Point defects in crystals that contain niobium: maximum gap near the Fermi level and maximum atomic spin moment

Calculations with PBEsol in VASP provide the maximum gap near the Fermi level and maximum atomic spin moment of the 7 point defects in crystals that contain niobium shown in the table below.

```json
[
  {"crystal": "Li7NbO6", "crystal structure": "R3", "defect": "Li vacancy (site 3 of 3), cell of 27 atoms", "max. gap near the Fermi level (eV)": 3.808, "max. spin moment of an atom (μB)": 0.14},
  {"crystal": "NbGaO4", "crystal structure": "C2/m", "defect": "16.7% Zn", "max. gap near the Fermi level (eV)": 3.260, "max. spin moment of an atom (μB)": 0.18},
  {"crystal": "NbAlO4", "crystal structure": "C2/m", "defect": "Cd-doped, cell of 36 atoms", "max. gap near the Fermi level (eV)": 2.958, "max. spin moment of an atom (μB)": 0.26},
  {"crystal": "K2TaNbO6", "crystal structure": "P4/mmm", "defect": "N-doped, cell of 30 atoms", "max. gap near the Fermi level (eV)": 0.625, "max. spin moment of an atom (μB)": 0.42},
  {"crystal": "NaNbO3", "crystal structure": "R3c", "defect": "8.33% N", "max. gap near the Fermi level (eV)": 1.252, "max. spin moment of an atom (μB)": 0.46},
  {"crystal": "NbSe2Br2", "crystal structure": "–", "defect": "Hf-doped, sheet, cell of 30 atoms", "max. gap near the Fermi level (eV)": 0.545, "max. spin moment of an atom (μB)": 0.54},
  {"crystal": "LaYNb2O8", "crystal structure": "C2", "defect": "Nb vacancy (site 2 of 2), cell of 23 atoms", "max. gap near the Fermi level (eV)": 2.538, "max. spin moment of an atom (μB)": 0.85}
]
```

The maximum gap near the Fermi level is largest for the Li vacancy in Li7NbO6, at 3.808 eV, and smallest for Hf-doped NbSe2Br2, at 0.545 eV. The maximum gap near the Fermi level and the maximum atomic spin moment move in opposite directions in most cases, though not in every pair of crystals. The Nb vacancy in LaYNb2O8 departs from this trend. Its maximum gap near the Fermi level is larger than that of N-doped K2TaNbO6 (2.538 eV against 0.625 eV), yet its maximum atomic spin moment is larger (0.85 μB against 0.42 μB).